Table of distance to the site's neighbours and change in volume per atom for point defects in crystals that contain nitrogen

The table lists the distance to the site's neighbours and change in volume per atom of 11 point defects in crystals that contain nitrogen, calculated with MACE-MPA-0 in MACE.

| crystal | crystal structure | defect | mean distance to neighbours (Å) | change in volume (%) |
|---|---|---|---|---|
| Ge2SnN4 | Cc | 12.5% Fe | 1.95 | 0.114 |
| Sc2InN3 | Immm | C-doped, +2.4% biaxial strain in the (001) plane, cell of 30 atoms | 2.30 | 0.159 |
| Sc3InN2 | P6_3/mmc | C-doped, cell of 36 atoms | 2.27 | 0.644 |
| YSc4N5 | R-3m | 6.67% C | 2.32 | 1.094 |
| Zr3HfN4 | Pm-3m | S-doped, cell of 64 atoms | 2.46 | 1.467 |
| CuCSN | R3m | 6.25% Cd | 2.14 | 1.882 |
| Mg2InSbN4 | Pmn2_1 | Bi-doped, cell of 32 atoms | 2.35 | 2.709 |
| WMo7N8 | Pmm2 | 6.25% P | 2.29 | 2.782 |
| SiGeN2O | Cm | 25% Al | 1.83 | 2.877 |
| SiGe5N8 | I-4 | 6.25% S | 2.23 | 4.750 |
| Si2GeN4 | Pm | 12.5% S | 2.13 | 7.085 |

The distance to the site's neighbours does not follow the change in volume per atom in any clear way here. S-doped Zr3HfN4 has the largest distance to the site's neighbours, 2.46 Å, and SiGeN2O with 25% Al the smallest, 1.83 Å.